# Table of mean nearest-neighbour distance and density of states near the Fermi level for crystals of space group Pm that contain tin

The following table covers 13 crystals of space group Pm that contain tin. The mean nearest-neighbour distance and density of states near the Fermi level given there were calculated in the unnamed plane-wave code with PBEsol.

<table>
<tr><th>crystal</th><th>mean nearest-neighbour distance (Å)</th><th>DOS within 0.2 eV of the Fermi level (states/eV per atom)</th></tr>
<tr><td>CuAg4PdSn2</td><td>2.81</td><td>0.30</td></tr>
<tr><td>Ag3Au3Sn2</td><td>2.89</td><td>0.28</td></tr>
<tr><td>Ni4CuAgSn2</td><td>2.57</td><td>0.60</td></tr>
<tr><td>Ag5AuSn2</td><td>2.91</td><td>0.26</td></tr>
<tr><td>CuAg2Sn</td><td>2.80</td><td>0.27</td></tr>
<tr><td>NiAg5Sn2</td><td>2.80</td><td>0.37</td></tr>
<tr><td>NiAg2Sn</td><td>2.69</td><td>0.44</td></tr>
<tr><td>CuAg3Au2Sn2</td><td>2.83</td><td>0.27</td></tr>
<tr><td>Cu3Ag3Sn2</td><td>2.68</td><td>0.24</td></tr>
<tr><td>Ni2Cu3AgSn2</td><td>2.58</td><td>0.43</td></tr>
<tr><td>Zn3InAg3Sn</td><td>2.75</td><td>0.34</td></tr>
<tr><td>Nb3Ni3Si2GeSn</td><td>2.38</td><td>0.60</td></tr>
<tr><td>Ni3Cu3Sn2</td><td>2.56</td><td>0.48</td></tr>
</table>

The mean nearest-neighbour distance ranges from 2.38 Å for Nb3Ni3Si2GeSn to 2.91 Å for Ag5AuSn2. Crystals with a higher density of states near the Fermi level tend, on the whole, to have a smaller mean nearest-neighbour distance. For CuAg4PdSn2 and Cu3Ag3Sn2 the tendency is reversed. The density of states near the Fermi level is 0.30 states/eV per atom for CuAg4PdSn2 and 0.24 states/eV per atom for Cu3Ag3Sn2, while the mean nearest-neighbour distance is 2.81 Å and 2.68 Å, so that the mean nearest-neighbour distance of CuAg4PdSn2 is larger despite its higher density of states near the Fermi level.

Whether each of these crystals can be made is not something these calculations reveal, and a number of them exist only on paper.